For 9 crystals of space group I4/mmm, the table gives the volume per atom and density as calculated with PET-OMAD-S in UPET. The column for mean atomic mass comes from the formula alone.

\begin{tabular}{lrrr}
\hline
crystal & volume per atom (Å³) & mean atomic mass (u) & density (g/cm³) \\
\hline
GaIn2N3 & 11.667 & 57 & 8.10 \\
Ba2HfTe4 & 37.160 & 138 & 6.15 \\
Ba2ZrS4 & 27.088 & 71 & 4.33 \\
W2Si3 & 13.641 & 90 & 11.00 \\
BaPd2P2 & 18.367 & 82 & 7.45 \\
MgReBiSb & 21.920 & 135 & 10.25 \\
TaNi2 & 12.769 & 99 & 12.93 \\
Ti2TaNbAl4 & 16.087 & 60 & 6.16 \\
Ca4As2O & 22.092 & 47 & 3.50 \\
\hline
\end{tabular}

At the top of the range for density stands TaNi2 with 12.93 g/cm³. At the bottom stands Ca4As2O with 3.50 g/cm³. In most cases, a larger volume per atom goes together with a lower density. Compare Ba2HfTe4 with Ca4As2O: Ba2HfTe4 has the larger volume per atom, 37.160 Å³ against 22.092 Å³, while its density of 6.15 g/cm³ is higher than the 3.50 g/cm³ of Ca4As2O. Although Ba2HfTe4 has the larger volume per atom, it has the higher density. Its mean atomic mass of 138 u, against 47 u for Ca4As2O, more than makes up for the extra volume. The 3 crystals that contain barium have a mean density of 5.98 g/cm³, the others one of 8.66 g/cm³. MgReBiSb and Ca4As2O have nearly the same volume per atom (21.920 Å³ and 22.092 Å³), but clearly different densities (10.25 g/cm³ and 3.50 g/cm³).